This table holds the lattice parameter c and Grüneisen parameter of 16 crystals of space group R-3. All values were computed in Quantum ESPRESSO at the PBEsol level.

| crystal | c (Å) | Grüneisen parameter at 300 K |
|---|---|---|
| MgSiS3 | 16.97 | 1.224 |
| La2O3 | 16.53 | 0.710 |
| CaCdC2O6 | 16.52 | 0.855 |
| CaZnC2O6 | 15.93 | 1.051 |
| ZrCdO3 | 14.85 | 1.275 |
| CdTiO3 | 14.79 | 1.418 |
| CdSnF6 | 14.75 | 0.440 |
| CdPtF6 | 14.58 | 0.530 |
| CdPdF6 | 14.41 | 0.562 |
| LiNbO3 | 14.17 | 1.675 |
| GaInF6 | 13.78 | 0.556 |
| ZnSiO3 | 13.77 | 1.464 |
| ZnPdF6 | 13.62 | 0.718 |
| MgSiO3 | 13.60 | 1.304 |
| AlInF6 | 13.45 | 0.589 |
| AlGaF6 | 12.83 | 0.697 |

Knowing the lattice parameter c of a crystal in this set says little about its Grüneisen parameter. CdTiO3 and CdSnF6 have nearly the same lattice parameter c, 14.79 Å and 14.75 Å, yet their Grüneisen parameters clearly differ: 1.418 and 0.440.